The following 16 silicon-doped crystals were calculated with SevenNet-l3i5, using SevenNet. For each crystal the table shows the change in volume per atom, substitution energy and distance to the site's neighbours.

| crystal | crystal structure | defect | change in volume (%) | substitution energy (eV) | mean distance to neighbours (Å) |
|---|---|---|---|---|---|
| Ca2HN | P-3m1 | Si-doped, cell of 36 atoms | 5.52 | 3.5 | 2.7549 |
| Hf2InC | P6_3/mmc | Si-doped, cell of 32 atoms | 3.08 | 2.0 | 2.5015 |
| ZnGeN2 | R3m | Si-doped, −0.8% biaxial strain in the (0001) plane, cell of 28 atoms | 2.98 | 3.5 | 2.2566 |
| ScGa2N3 | P6_3mc | Si-doped, cell of 48 atoms | 2.31 | 3.6 | 2.3962 |
| Na3P | P6_3/mmc | Si-doped, cell of 24 atoms | 2.30 | 2.0 | 3.1278 |
| GaInAsP | R3m | Si-doped, cell of 28 atoms | 0.79 | 1.3 | 2.5341 |
| CaGaGe | P6_3/mmc | Si-doped, cell of 36 atoms | -0.32 | 0.2 | 2.4980 |
| AlCuTe2 | I-42d | Si-doped, cell of 32 atoms | -0.35 | 1.4 | 2.6315 |
| MgGa3Ni4 | R-3m | Si-doped, cell of 32 atoms | -0.37 | -0.3 | 2.4052 |
| Al5GaN6 | R3 | Si-doped, cell of 48 atoms | -0.40 | 0.9 | 1.7846 |
| Ga7Te10 | R32 | Si-doped, cell of 34 atoms | -0.42 | 0.8 | 2.6003 |
| AlFeCo2 | Heusler | Si-doped, cell of 32 atoms | -0.71 | 0.0 | 2.4143 |
| TiAl6Mo | P4/mmm | Si-doped, cell of 32 atoms | -0.78 | 0.0 | 2.7785 |
| TiAlNi2 | Heusler | Si-doped, cell of 32 atoms | -0.94 | 0.0 | 2.4513 |
| YAl3 | P6_3/mmc | Si-doped, cell of 24 atoms | -1.15 | -0.3 | 3.0033 |
| Tl3AsO4 | P6_3 | Si-doped, cell of 32 atoms | -2.34 | -3.3 | 1.6599 |

Crystals with a higher substitution energy mostly have a larger change in volume per atom as well, though this is a tendency and not a strict rule. Compare Si-doped AlFeCo2 with Si-doped MgGa3Ni4. Although Si-doped AlFeCo2 has the higher substitution energy (0.0 eV versus -0.3 eV), its change in volume per atom of -0.71 % is smaller than the -0.37 % of Si-doped MgGa3Ni4. For the defects, two points apply: they are neutral, and their energies are for atoms exchanged with the pure elements.